# Listing of band gap and electron affinity for films with (010) faces

Runs with HSE06 in the unnamed code give the band gap and electron affinity of 17 films with (010) faces shown below. The geometries are those relaxed beforehand with PBE.

```
crystal           crystal structure                     film  band gap (eV)  electron affinity (eV)
GaIn4As5(010)                  Imm2                   10.8 Å          1.177                    4.07
Ag4GeCS6(010)                    Cm                   17.7 Å          1.615                    4.52
Mg2ZnO3(010)                   Immm                    8.6 Å          3.937                    2.01
Mg3Zn2O5(010)                  Immm                    8.6 Å          3.919                    2.17
Sc2TaNbO8(010)                 Cmmm                   10.4 Å          3.437                    4.67
TiO2(010)                      Pbca                    4.6 Å          5.006                    4.26
MgZn2O3(010)                      –  15 Å, Zn at the surface          3.191                    3.92
HfSnO4(010)                    Cmmm                    6.9 Å          4.226                    4.54
Li2TiCoO4(010)                 C2/m                    5.9 Å          3.739                    2.61
YScInN3(010)                   Imm2                    9.5 Å          2.350                    1.98
Lu2YN3(010)                    Immm                    7.2 Å          1.235                    2.43
MgWO4(010)                     P2/c                   17.3 Å          4.869                    3.23
Mg3Zn4Cd2O9(010)                  –  15 Å, Cd at the surface          2.269                    3.76
GaIn3N4(010)                     Cm                    8.7 Å          1.391                    4.54
MgCd3O4(010)                     Cm                    8.9 Å          2.216                    4.36
TiZnO3(010)                  Pna2_1                    5.1 Å          4.546                    2.98
SiGe(010)                      Amm2          5.9 Å, H-capped          2.096                    2.98
```

The largest band gap belongs to TiO2(010) (5.006 eV), the smallest to GaIn4As5(010) (1.177 eV). Sorted by band gap, the crystals show no clear pattern in electron affinity. Crystals that contain oxygen (11 in the table) average 3.760 eV in band gap, against 1.644 eV for the others.